This data set contains 6 crystals of space group Cm that contain tin. For each, UPET 0.3.1 with PET-OMat-S provides the calculated density, mean nearest-neighbour distance, Debye temperature and estimated Vickers hardness.

\begin{tabular}{lrrrr}
\hline
crystal & density (g/cm³) & mean nearest-neighbour distance (Å) & elastic Debye temperature (K) & estimated Vickers hardness (GPa) \\
\hline
Si8GeSn3 & 3.491 & 2.4412 & 317 & 4 \\
Si3Ge5Sn2 & 4.580 & 2.4730 & 329 & 6 \\
Si3GeSn2 & 4.242 & 2.4787 & 335 & 6 \\
Si11Sn & 2.757 & 2.3754 & 528 & 8 \\
Si7Ge3SnC & 3.717 & 2.2601 & 424 & 7 \\
Si5Ge5SnC & 4.230 & 2.2677 & 421 & 8 \\
\hline
\end{tabular}

Si8GeSn3 shows the lowest Debye temperature (317 K), while Si11Sn shows the highest (528 K). Crystals with a higher estimated Vickers hardness mostly have a higher Debye temperature as well. Compare Si5Ge5SnC with Si7Ge3SnC: Si5Ge5SnC has a higher estimated Vickers hardness (8 GPa against 7 GPa), and still its Debye temperature is lower (421 K against 424 K).